# Calculated mean nearest-neighbour distance and net spin moment per atom for crystals that contain bismuth

For 8 crystals that contain bismuth, we calculated the mean nearest-neighbour distance and net spin moment per atom with r2SCAN, using GPAW. The results are collected in the following table.

```
crystal       structure  mean nearest-neighbour distance (Å)  net moment per atom (μB)
TiRu2BiO6            R3                                 2.01                      0.10
MnFeBi            P-62m                                 2.72                      2.14
CeCuBi     half-Heusler                                 2.91                      0.35
MnBi          NiAs type                                 2.91                      1.98
NaMnBi           P4/nmm                                 3.00                      0.00
KMnBi            P4/nmm                                 3.11                      0.00
RbMnBi           P4/nmm                                 3.16                      0.00
CsMnBi           P4/nmm                                 3.21                      0.00
```

In most cases, the crystal with the larger net spin moment per atom has the smaller mean nearest-neighbour distance. This does not hold for MnBi and TiRu2BiO6. The net spin moment per atom of MnBi is larger (1.98 μB against 0.10 μB), but its mean nearest-neighbour distance of 2.91 Å is larger than the 2.01 Å of TiRu2BiO6.